**Calculated net spin moment per atom and formation energy for a set of crystals of space group Amm2 that contain boron**

We report net spin moment per atom and formation energy of 7 crystals of space group Amm2 that contain boron, all computed with PBE using VASP 6.6.1.

| crystal | net moment per atom (μB) | formation energy (eV/atom) |
|---|---|---|
| TiFeIr2B2 | 0.1 | -0.56 |
| Cr3NiB6 | 0.0 | -0.37 |
| FeNiB2 | 0.3 | -0.33 |
| Fe7NiB4 | 1.1 | -0.29 |
| FePdB2 | 0.4 | -0.11 |
| FePtB2 | 0.3 | -0.10 |
| Fe6Sn5B2 | 0.0 | 0.00 |

Down the group, the net spin moment per atom shows no steady trend: FeNiB2 0.3 μB, FePdB2 0.4 μB, FePtB2 0.3 μB. Sorting by formation energy reveals no consistent pattern in the net spin moment per atom.